**Density of states near the Fermi level and Fermi velocity across crystals that contain germanium**

The table below lists the density of states near the Fermi level and Fermi velocity of 10 crystals that contain germanium, all calculated with WC in Elk. All structures come from an earlier relaxation with PBE.

| crystal | structure | DOS within 0.2 eV of the Fermi level (states/eV per atom) | mean Fermi velocity (×10⁵ m/s) |
|---|---|---|---|
| TaGe | P6_3/mmc | 0.900 | 3.8 |
| Si2GeC | P-4m2 | 0.204 | 4.7 |
| LuGaGe | P-6m2 | 0.296 | 6.4 |
| GePb | zinc blende | 0.208 | 8.1 |
| PtGe | zinc blende | 0.440 | 9.1 |
| Ta2SiGe | Pmmm | 0.434 | 7.7 |
| NiRuGe2 | P4/mmm | 0.563 | 3.9 |
| GeSn | Fmmm | 0.405 | 8.8 |
| LaGePb | P-6m2 | 0.619 | 5.3 |
| TiGe | P6_3/mmc | 0.310 | 3.1 |

- Of all the crystals here, Si2GeC has the lowest density of states near the Fermi level, 0.204 states/eV per atom, and TaGe the highest, 0.900 states/eV per atom.
- I don't see any clear relation between density of states near the Fermi level and Fermi velocity in this table.
- Look at Si2GeC and GePb: density of states near the Fermi level of 0.204 states/eV per atom and 0.208 states/eV per atom, nearly equal, Fermi velocity of 4.7 ×10⁵ m/s and 8.1 ×10⁵ m/s, clearly not.